# Table of lattice parameter a and formation energy for crystals of space group Fd-3m that contain tin

The table below lists the lattice parameter a and formation energy of 11 crystals of space group Fd-3m that contain tin, calculated with PBE in VASP.

\begin{tabular}{lrr}
\hline
crystal & a (Å) & formation energy (eV/atom) \\
\hline
GaNi2Sn3 & 12.184 & -0.03 \\
Sn2SeS & 11.899 & -0.42 \\
Sn3N4 & 9.142 & 0.22 \\
Al3Co2Sn & 11.289 & -0.22 \\
SrSnSe2 & 12.430 & -1.21 \\
SnO2 & 8.915 & -1.21 \\
Sn3As4 & 11.628 & 0.13 \\
Sn2Bi2O7 & 10.750 & -1.48 \\
SnSe2 & 11.059 & -0.33 \\
Ta2Sn2O7 & 10.725 & -2.23 \\
SnS2 & 10.544 & -0.36 \\
\hline
\end{tabular}

The smallest lattice parameter a is obtained for SnO2 (8.915 Å) and the largest lattice parameter a for SrSnSe2 (12.430 Å). No clear relation between lattice parameter a and formation energy is seen in this table. A mean lattice parameter a of 11.796 Å is obtained for the 3 crystals that contain selenium, compared with 10.647 Å for the others.